The table lists the maximum zone-centre phonon frequency without LO shift, minimum optical phonon frequency, bulk modulus and Young's modulus of 10 crystals that contain indium, all calculated with MACE-MPA-0 in MACE.

```
crystal,"max. phonon at Γ, no LO shift (cm⁻¹)",min. optical phonon at Γ (cm⁻¹),bulk modulus (GPa),Young's modulus (GPa)
TaInB4 (Pmmm),780.11,-161,204,184.10
InB2P3 (Imm2),485.96,97,101,116.83
Ga3In3As4N2 (Pm),467.60,47,66,73.98
InNi2Sb (Pmn2_1),204.63,80,93,73.31
Al3GaIn3As7 (R3m),338.82,27,61,66.37
In3As2P (Pmm2),310.95,39,58,61.53
In2CdSnO6 (P-6m2),600.23,-152,93,47.56
AlGa2InBi3As (Cm),255.13,33,41,39.99
In3AgAu (C2),131.86,33,46,20.05
In4Au (Ccce),126.31,32,42,19.66
```

Crystals with a higher Young's modulus mostly have a higher bulk modulus as well. Al3GaIn3As7 and In2CdSnO6 go against this tendency. Al3GaIn3As7 has the higher Young's modulus (66.37 GPa against 47.56 GPa), yet its bulk modulus, 61 GPa, is lower than that of In2CdSnO6, 93 GPa. No crystal in the table exceeds the Young's modulus of TaInB4, and none falls below that of In4Au.

A negative value in the phonon table marks an imaginary frequency. The structure with that frequency is not stable in this form.